# Calculated longitudinal speed of sound, band gap and shear modulus of crystals of space group I-4m2 that contain arsenic

Calculations with PBEsol, carried out in GPAW, provide the longitudinal speed of sound, band gap and shear modulus of the 8 crystals of space group I-4m2 that contain arsenic listed below.

```
crystal     longitudinal speed of sound (km/s)  band gap (eV)  shear modulus (GPa)
In3SbAs2                                  3.85          0.000                24.26
Ga2InSbAs2                                4.29          0.000                31.68
AlIn2As3                                  4.49          0.292                30.54
Al2BSbAs2                                 5.47          0.174                40.03
Al3As2N                                   6.41          0.230                46.27
Y2VAsO8                                   6.77          3.427                54.15
Y2AsPO8                                   6.93          4.263                58.79
B3SbAs2                                   6.98          0.756               110.25
```

In general, crystals with a larger band gap also have a higher longitudinal speed of sound, although the relation is not strict. This does not hold for AlIn2As3 and Al2BSbAs2. The band gap is 0.292 eV for AlIn2As3 and 0.174 eV for Al2BSbAs2, whereas the longitudinal speed of sound is 4.49 km/s for AlIn2As3 and 5.47 km/s for Al2BSbAs2, so that the longitudinal speed of sound of AlIn2As3 is lower. For the 4 crystals in the table that contain antimony, the mean band gap amounts to 0.232 eV. The remaining crystals average 2.053 eV.